Calculated volume per atom and density for crystals that contain zirconium

This table lists the volume per atom and density of 11 crystals that contain zirconium. We calculate all values with LDA in VASP.

| crystal | volume per atom (Å³) | density (g/cm³) |
|---|---|---|
| Zr2Hf2TiN5 (I4mm) | 11.00 | 9.9 |
| ZrHf2GeO8 (Amm2) | 10.46 | 8.6 |
| Zr3As4 (I-43d) | 18.50 | 7.4 |
| ZrHfSe4 (P-4m2) | 22.62 | 7.2 |
| ZrAs (P6_3/mmc) | 19.57 | 7.1 |
| ZrNbSiGe (Pmm2) | 16.82 | 7.0 |
| ZrNb3Si4 (Pmm2) | 15.74 | 6.4 |
| Zr3TiO8 (Pmm2) | 10.51 | 5.9 |
| SrZrO3 (R-3c) | 13.45 | 5.6 |
| CaZrO3 (Pnma) | 12.42 | 4.8 |
| ZrTiS4 (I-4m2) | 20.43 | 3.6 |

In these data, the density does not follow the volume per atom in any clear way. To obtain the density, divide the mean atomic mass (in u) by the volume per atom (in Å³) and multiply by 1.6605. The result is in g/cm³. At 9.9 g/cm³, the density of Zr2Hf2TiN5 is the highest in the table. ZrTiS4 sits at the other end with 3.6 g/cm³.